## Computed values for point defects in crystals that contain actinium: change in volume per atom, substitution energy and density of states near the Fermi level

Calculations with r2SCAN, performed in the unnamed plane-wave code, provide the change in volume per atom, substitution energy and density of states near the Fermi level of 6 point defects in crystals that contain actinium, which are shown in the table.

| crystal | crystal structure | defect | change in volume (%) | substitution energy (eV) | DOS within 0.4 eV of the Fermi level (states/eV per atom) |
|---|---|---|---|---|---|
| AcBa3 | P6_3/mmc | La-doped, cell of 24 atoms | -2.3 | 0.2 | 1.69 |
| Ac3In | P6_3/mmc | Hf-doped, cell of 24 atoms | -2.3 | 1.5 | 1.09 |
| Ac2ZnPb | Heusler | Sr-doped, cell of 32 atoms | -0.1 | -0.1 | 0.82 |
| Ac4LiHgGe2 | R-3m | Zn-doped, cell of 32 atoms | -0.7 | 0.4 | 0.78 |
| AcH2 | fluorite | N-doped, cell of 48 atoms | 0.9 | -1.1 | 0.28 |
| AcN | wurtzite | Ge-doped, cell of 48 atoms | 1.8 | 2.8 | 0.27 |

A larger change in volume per atom usually goes together with a lower density of states near the Fermi level in this table. A case that does not fit is that of Sr-doped Ac2ZnPb and Zn-doped Ac4LiHgGe2. The change in volume per atom is -0.1 % for Sr-doped Ac2ZnPb and -0.7 % for Zn-doped Ac4LiHgGe2, and the density of states near the Fermi level is 0.82 states/eV per atom and 0.78 states/eV per atom, so the crystal with the larger change in volume per atom here has the higher density of states near the Fermi level. Each defect is taken to be neutral, and its energy is computed for atoms exchanged with the pure elements.